# Calculated elastic constant C44 and band gap for crystals that contain magnesium

The table below lists elastic constant C44 and band gap for 6 crystals that contain magnesium. All values are calculated, using PBEsol in VASP 6.6.1. PBEsol usually gives band gaps that are smaller than measured.

| crystal | C44 (GPa) | band gap (eV) |
|---|---|---|
| Lu3MgO (Pm-3m) | 61 | 0.0 |
| Mg2C (antifluorite) | 58 | 0.7 |
| CaMgSi2O6 (R-3) | 36 | 5.2 |
| LiMgSb (P4/nmm) | 32 | 0.0 |
| Mg2PCl (R3m) | 10 | 0.2 |
| MgHgTe2 (P3m1) | 10 | 0.3 |

I see no clear link between elastic constant C44 and band gap in this table.